For 16 crystals that contain selenium, the formation energy, volume per atom and density were calculated with PBEsol using VASP, and the results are collected in the table below.

```
crystal      structure  formation energy (eV/atom)  volume per atom (Å³)  density (g/cm³)
Rb2SeS2N2O3         Pm                      -0.506                22.741              2.8
SnSeO4            C2/c                      -0.847                15.238              4.8
CrWSe6          P4/nmm                       0.265                30.808              4.8
MgCd5Se3S3        P3m1                      -0.704                26.147              4.9
Cs2CdSeSO6        R-3m                      -1.478                17.921              4.9
MgZn2Se2S         P3m1                      -0.731                18.080              5.3
Cd3TeSe2          P3m1                      -0.482                30.155              5.7
MgPbSeS          P-6m2                      -0.872                22.989              6.2
Te5Se3           Pm-3m                       0.050                27.585              6.6
TiSe         CsCl type                      -0.958                15.746              6.7
Cd2Hg6Se3S5       P3m1                      -0.274                26.615              7.1
Pb8Te3SeS4          Pm                      -0.464                28.760              8.1
TlBiTeSe          C2/m                      -0.343                31.017              8.3
IrRu3Se8           R-3                      -0.449                17.391              9.0
CdHg2TeSe2        Imm2                      -0.178                24.305              9.1
Pt2Te3Se           P-1                      -0.401                23.195             10.2
```

Crystals with a larger volume per atom generally have a higher formation energy as well, although the trend is not without exceptions. For Cd3TeSe2 and CdHg2TeSe2 the pattern is reversed: Cd3TeSe2 has the larger volume per atom (30.155 Å³ vs 24.305 Å³) but the lower formation energy (-0.482 eV/atom vs -0.178 eV/atom). The comparison of MgCd5Se3S3 with IrRu3Se8 also runs counter to the trend. With 26.147 Å³, MgCd5Se3S3 has the larger volume per atom (the value for IrRu3Se8 is 17.391 Å³), but its formation energy of -0.704 eV/atom is lower than the -0.449 eV/atom obtained for IrRu3Se8.